For 9 crystals that contain barium we now have Young's modulus, formation energy and transverse speed of sound, calculated at the LDA level in SIESTA. They are all in the table.

| crystal | structure | Young's modulus (GPa) | formation energy (eV/atom) | transverse speed of sound (km/s) |
|---|---|---|---|---|
| Ba3SrCl8 | Pm-3m | 39 | -2.9593 | 2.0 |
| BaSrH4 | P4/mmm | 56 | -0.7126 | 2.5 |
| BaAg2S2 | P-3m1 | 61 | -1.0685 | 1.9 |
| BaPbO3 | Imma | 92 | -2.0609 | 2.0 |
| BaCaLi2H6 | Fm-3m | 117 | -0.7351 | 4.1 |
| KBa2BrO6 | Fm-3m | 127 | -1.8516 | 3.0 |
| Ba2ZrTaO6 | Fm-3m | 262 | -3.6524 | 3.6 |
| BaSrNb2O6 | P4/mmm | 267 | -3.4636 | 4.0 |
| BaSrScTaO6 | F-43m | 279 | -3.7284 | 4.0 |

There is a general tendency for a higher Young's modulus to come with a lower formation energy. BaCaLi2H6 and Ba3SrCl8 don't fit this. The Young's modulus of BaCaLi2H6 is higher (117 GPa vs. 39 GPa), but its formation energy of -0.7351 eV/atom is higher than the -2.9593 eV/atom of Ba3SrCl8.